This table collects calculated minimum optical phonon frequency and Poisson's ratio for 9 crystals of space group C2/m, obtained with EAM in LAMMPS 22 Jul 2025. Values of mean atomic mass follow from each formula and are not outputs of the calculations.

| crystal | min. optical phonon at Γ (cm⁻¹) | mean atomic mass (u) | Poisson's ratio |
|---|---|---|---|
| CoW7 | 108.32 | 168 | 0.2795 |
| Ni2AgAu | 91.35 | 106 | 0.3769 |
| Mg2Ag5 | 71.65 | 84 | 0.3919 |
| Co5Pd2 | 94.32 | 73 | 0.3640 |
| FeNi6 | 124.64 | 58 | 0.3024 |
| FeCo3 | 119.95 | 58 | 0.3578 |
| Fe5CoNi4 | 91.42 | 57 | 0.3403 |
| Al4Ni3 | 118.74 | 41 | 0.3586 |
| Al3Cu | 153.42 | 36 | 0.3177 |

Of all entries, Al3Cu has the highest minimum optical phonon frequency, 153.42 cm⁻¹, and Mg2Ag5 the lowest, 71.65 cm⁻¹. Crystals with a higher minimum optical phonon frequency mostly have a lower Poisson's ratio, though not without exception. FeCo3 has a higher minimum optical phonon frequency than CoW7 (119.95 cm⁻¹ against 108.32 cm⁻¹), yet its Poisson's ratio is higher: 0.3578 against 0.2795.